# Mean nearest-neighbour distance and band gap of sheets that contain indium

The table below lists 10 sheets that contain indium with their mean nearest-neighbour distance and band gap, all calculated with r2SCAN in the unnamed code.

| crystal | mean nearest-neighbour distance (Å) | band gap (eV) |
|---|---|---|
| In2TeSeS | 2.72 | 0.000 |
| InBiTe3 | 2.99 | 0.000 |
| InGeSbTe4 | 2.93 | 0.000 |
| GaInTe3 | 2.71 | 0.492 |
| Nb2InBiSe4S4 | 2.49 | 0.576 |
| Ga3In3Te3Se2S | 2.59 | 0.708 |
| Ga3InTe2SeS | 2.50 | 1.588 |
| Ga2In2TeSe3 | 2.58 | 1.792 |
| GaIn3S4 | 2.45 | 2.195 |
| Ga3InS4 | 2.36 | 2.587 |

Although Ga3In3Te3Se2S and Ga2In2TeSe3 share nearly the same mean nearest-neighbour distance, 2.59 Å and 2.58 Å, they differ clearly in band gap, which is 0.708 eV for Ga3In3Te3Se2S and 1.792 eV for Ga2In2TeSe3. Crystals with a larger mean nearest-neighbour distance mostly have a smaller band gap, although this is a tendency rather than a strict rule. Not every pair follows this. Although Ga2In2TeSe3 has a larger mean nearest-neighbour distance than Nb2InBiSe4S4 (2.58 Å against 2.49 Å), its band gap is larger (1.792 eV against 0.576 eV). The mean band gap is 1.560 eV among the 6 crystals that contain gallium and 0.144 eV among the rest.